In this exercise we look at 12 films that contain sulfur. Their ionisation energy, band gap and electron affinity were calculated with PBE, using SIESTA 5.4.2, and are listed in the table. Before these calculations, the structures had been relaxed with another method, PBEsol.

```
crystal            crystal structure    film  ionisation energy (eV)  band gap (eV)  electron affinity (eV)
RbLiS(100)                    P4/nmm   8.7 Å                     3.4          2.460                     1.0
Sr2MgB2S6(100)                  C2/m   4.8 Å                     3.9          1.989                     1.9
Pb5SeS4(11-20)                  R-3m   8.4 Å                     4.5          1.237                     3.3
LiNbS2(10-10)               P6_3/mmc   5.8 Å                     4.6          0.223                     4.3
Ge4Te2SeS(010)                    Cm   6.0 Å                     4.8          0.640                     4.1
Zn5Te2S3(100)                     C2  13.4 Å                     5.2          1.306                     3.9
Be3HgSe2S2(11-20)                R3m   9.1 Å                     5.2          1.439                     3.8
Zn2TeS(11-20)                    R3m   4.0 Å                     5.7          3.144                     2.6
Mg2Zn2CdS5(11-20)                R3m   5.9 Å                     6.0          2.865                     3.1
ZnCd2S3(100)                      C2  12.0 Å                     6.0          2.028                     4.0
ZnS(11-20)                    P6_3mc   5.7 Å                     6.2          3.065                     3.1
GaInS3(11-20)                    R3c  12.7 Å                     6.5          1.486                     5.0
```

A larger electron affinity mostly goes with a smaller band gap in this table. Against this tendency, ZnCd2S3(100) has a larger electron affinity than Pb5SeS4(11-20) (4.0 eV against 3.3 eV) and still a larger band gap (2.028 eV against 1.237 eV). Looking at the electron affinity column, the largest value belongs to GaInS3(11-20) (5.0 eV) and the smallest to RbLiS(100) (1.0 eV).